Surface energy and mean nearest-neighbour distance for a set of films with (11-20) faces

This table contains surface energy and mean nearest-neighbour distance of 20 films with (11-20) faces. The values come from PET-MAD-S 1.6+D3(BJ) calculations run in UPET 0.3.1.

```
crystal             crystal structure    film  surface energy (J/m²)  mean nearest-neighbour distance (Å)
GaInSb2(11-20)                   P3m1  11.1 Å                  0.543                               2.6818
GaIn2SbAs2(11-20)                P3m1   4.4 Å                  0.586                               2.5393
Al3Ga2As5(11-20)                  R3m   8.1 Å                  0.927                               2.4261
Al4GaAsP4(11-20)                  R3m   5.8 Å                  1.134                               2.3365
ScAl2InN4(11-20)                 R-3m   7.7 Å                  2.951                               2.0172
Zn2Cd3Te3S2(11-20)                R3m   6.4 Å                  0.392                               2.5210
InN(11-20)                   wurtzite   5.3 Å                  1.710                               2.0848
YAlO3(11-20)                     R-3c   8.0 Å                  1.803                               1.9275
Zn2TeSe(11-20)                   P3m1   8.3 Å                  0.436                               2.4489
CuAgBrCl(11-20)                  P3m1   4.0 Å                  0.234                               2.3238
NaSnN(11-20)                   P6_3mc   8.3 Å                  1.008                               2.1739
AlInSbAs(11-20)                  P3m1  13.0 Å                  0.655                               2.5330
AlBN2(11-20)                     P3m1   7.1 Å                  1.357                               1.5908
MgZn4SeS4(11-20)                  R3m   5.9 Å                  0.660                               2.2978
Ga5SbAs2P2(11-20)                 R3m   4.1 Å                  0.673                               2.3680
Zn2TeS(11-20)                     R3m   4.1 Å                  0.389                               2.3386
CdHg4Te5(11-20)                   R3m   9.2 Å                  0.313                               2.7733
K5Br2Cl3(11-20)                  R-3m   4.5 Å                  0.333                               3.0171
Al4SbAs3(11-20)                   R3m  10.4 Å                  0.870                               2.4585
YAlN2(11-20)                     P3m1   3.5 Å                  1.154                               1.8934
```

The data show a tendency for surface energy to decrease as mean nearest-neighbour distance increases: entries with a larger mean nearest-neighbour distance mostly have a lower surface energy. AlInSbAs(11-20) and CuAgBrCl(11-20) do not follow this tendency. AlInSbAs(11-20) has the larger mean nearest-neighbour distance (2.5330 Å against 2.3238 Å), but its surface energy is higher (0.655 J/m² against 0.234 J/m²). The comparison of GaIn2SbAs2(11-20) with Zn2TeS(11-20) runs against the tendency too: mean nearest-neighbour distance is 2.5393 Å for GaIn2SbAs2(11-20) and 2.3386 Å for Zn2TeS(11-20), so GaIn2SbAs2(11-20) has the larger mean nearest-neighbour distance, but surface energy is 0.586 J/m² for GaIn2SbAs2(11-20) and 0.389 J/m² for Zn2TeS(11-20), which makes it higher for GaIn2SbAs2(11-20). K5Br2Cl3(11-20) has the largest mean nearest-neighbour distance, at 3.0171 Å. AlBN2(11-20) has the smallest, at 1.5908 Å.